### Table of lattice parameter c and volume per atom for crystals of space group Imm2 that contain arsenic

This entry holds the lattice parameter c and volume per atom of 6 crystals of space group Imm2 that contain arsenic, as calculated with rSCAN in GPAW 26.7.0.

```
crystal	c (Å)	volume per atom (Å³)
GeAs2Te3S	11.80	27.38
TaNbAs2	11.74	17.43
Nb2AsP	11.59	16.68
TaNbAsP	11.57	16.59
Ta2AsP	11.57	16.53
TiWAs2	11.52	16.36
```

The largest lattice parameter c in the table belongs to GeAs2Te3S (11.80 Å), the smallest to TiWAs2 (11.52 Å). In most pairs of crystals, the one with the larger volume per atom also has the larger lattice parameter c. For the 3 entries that contain phosphorus, the mean lattice parameter c is 11.58 Å. The remaining entries give 11.69 Å.